This table gives computed band gaps for 7 crystals of space group P-3m1. The calculations used DD-RSH-CAM as implemented in VASP. The geometries come from an earlier relaxation with r2SCAN+D3(BJ). We list the mean atomic mass for reference. It derives from the formula, not from the calculations.

```json
[
  {"crystal": "Pt3SnS8", "mean atomic mass (u)": 80.04, "band gap (eV)": 1.408},
  {"crystal": "PtSn3S8", "mean atomic mass (u)": 67.31, "band gap (eV)": 2.312},
  {"crystal": "BeTe", "mean atomic mass (u)": 68.31, "band gap (eV)": 2.807},
  {"crystal": "BeSe", "mean atomic mass (u)": 43.99, "band gap (eV)": 4.349},
  {"crystal": "TiSb2O6F2", "mean atomic mass (u)": 38.67, "band gap (eV)": 4.611},
  {"crystal": "BeS", "mean atomic mass (u)": 20.54, "band gap (eV)": 5.181},
  {"crystal": "TiP2O6F2", "mean atomic mass (u)": 22.16, "band gap (eV)": 6.306}
]
```

Crystals with a higher mean atomic mass tend to have a smaller band gap. The trend is not strict. Compare BeTe with PtSn3S8. The mean atomic mass is higher for BeTe (68.31 u against 67.31 u). The band gap is larger for BeTe (2.807 eV against 2.312 eV). Along the series BeS 5.181 eV, BeSe 4.349 eV, BeTe 2.807 eV, one element moves down its group. The band gap falls at each step. TiP2O6F2 has the largest band gap in the table, at 6.306 eV. Pt3SnS8 has the smallest, at 1.408 eV.